This table lists the band gap, effective electron mass and effective hole mass of 14 crystals of three elements. The values were calculated with mBJ in VASP. A relaxation with PBEsol was done first. The calculations here use the resulting structures. Unlike the other values, the mean atomic mass is not a result of the calculations. It is taken from the formula.

| crystal | structure | mean atomic mass (u) | band gap (eV) | electron mass (mₑ) | hole mass (mₑ) |
|---|---|---|---|---|---|
| Zn3HgTe4 | Cm | 113 | 1.53 | 0.16 | 0.3 |
| ScAgSe2 | R3m | 78 | 1.43 | 0.76 | 0.5 |
| HfGeO4 | Cmmm | 53 | 3.50 | 0.43 | 1.9 |
| ZrTeO4 | Cmmm | 47 | 1.72 | 0.49 | 1.7 |
| YClO | P4/nmm | 47 | 6.18 | 1.10 | 1.3 |
| ZnGeN2 | R-3m | 42 | 2.24 | 0.37 | 0.7 |
| LiInO2 | P4_12_12 | 38 | 3.62 | 0.49 | 1.8 |
| Si3SnO8 | Immm | 28 | 4.87 | 0.40 | 1.6 |
| LiGaO2 | P4_12_12 | 27 | 5.54 | 0.52 | 2.1 |
| Al5B2P7 | Imm2 | 27 | 1.64 | 0.40 | 0.4 |
| Al7GaN8 | Cm | 23 | 4.96 | 0.33 | 0.8 |
| Si2N2O | Cmc2_1 | 20 | 6.78 | 0.48 | 2.8 |
| B3P2N | Imm2 | 18 | 1.48 | 0.41 | 0.3 |
| BPO4 | I-4 | 18 | 10.20 | 0.68 | 5.0 |

The 8 crystals that contain oxygen have a mean effective hole mass of 2.3 mₑ. The other crystals have a mean effective hole mass of 0.5 mₑ. In most cases, a larger band gap goes with a larger effective hole mass. The trend does not hold for YClO and HfGeO4. YClO has a band gap of 6.18 eV, while HfGeO4 has 3.50 eV. However, YClO has an effective hole mass of 1.3 mₑ, which is smaller than the 1.9 mₑ of HfGeO4.